**Point defects in crystals that contain hafnium and their outward shift of the neighbours and maximum shift of a host atom**

The table lists the outward shift of the neighbours and maximum shift of a host atom of 12 point defects in crystals that contain hafnium. All values were calculated with MACE-MPA-0 in MACE 0.3.16.

| crystal | crystal structure | defect | mean outward shift of neighbours (Å) | max. shift of a host atom (Å) |
|---|---|---|---|---|
| ZrHfSO3 | Pmm2 | Hf-on-Zr antisite, cell of 24 atoms | -0.031 | 0.03 |
| Hf2SiGeTe2 | P-4m2 | Si-on-Te antisite, cell of 24 atoms | -0.009 | 0.03 |
| Hf4TiN5 | R-3m | N vacancy (site 2 of 3), cell of 29 atoms | 0.033 | 0.05 |
| Hf3GeO8 | P-4m2 | Hf vacancy (site 1 of 2), cell of 23 atoms | 0.048 | 0.07 |
| Hf3W3C5 | Cm | C vacancy (site 2 of 3), cell of 32 atoms | 0.051 | 0.07 |
| ZrHfTi2O8 | I-4m2 | Ti vacancy (site 2 of 2), cell of 35 atoms | 0.077 | 0.17 |
| Hf2TiC2N | I4mm | C vacancy (next to 5 Hf and 1 Ti), cell of 29 atoms | 0.084 | 0.18 |
| ZrHfN2 | P-6m2 | Hf vacancy, cell of 35 atoms | 0.111 | 0.12 |
| ZrHfTiGeO8 | I-4 | O vacancy (next to 1 Ti), cell of 23 atoms | 0.207 | 0.23 |
| Hf2N2O | C2/m | Hf vacancy (next to 4 N and 2 O), cell of 29 atoms | 0.213 | 0.72 |
| Hf3WO8 | Amm2 | Hf vacancy (site 1 of 2), cell of 23 atoms | 0.224 | 0.93 |
| HfTi2WO8 | Cmm2 | Ti vacancy (site 2 of 2), cell of 23 atoms | 0.255 | 0.40 |

In most cases a larger outward shift of the neighbours goes with a larger maximum shift of a host atom. This is a tendency, not a law. Compare the Hf vacancy in ZrHfN2 and the Ti vacancy in ZrHfTi2O8. The outward shift of the neighbours of the Hf vacancy in ZrHfN2 is larger: 0.111 Å against 0.077 Å. But its maximum shift of a host atom is smaller: 0.12 Å against 0.17 Å. Of all entries, the Ti vacancy in HfTi2WO8 has the largest outward shift of the neighbours: 0.255 Å. At the other end is the Hf-on-Zr antisite in ZrHfSO3, with -0.031 Å.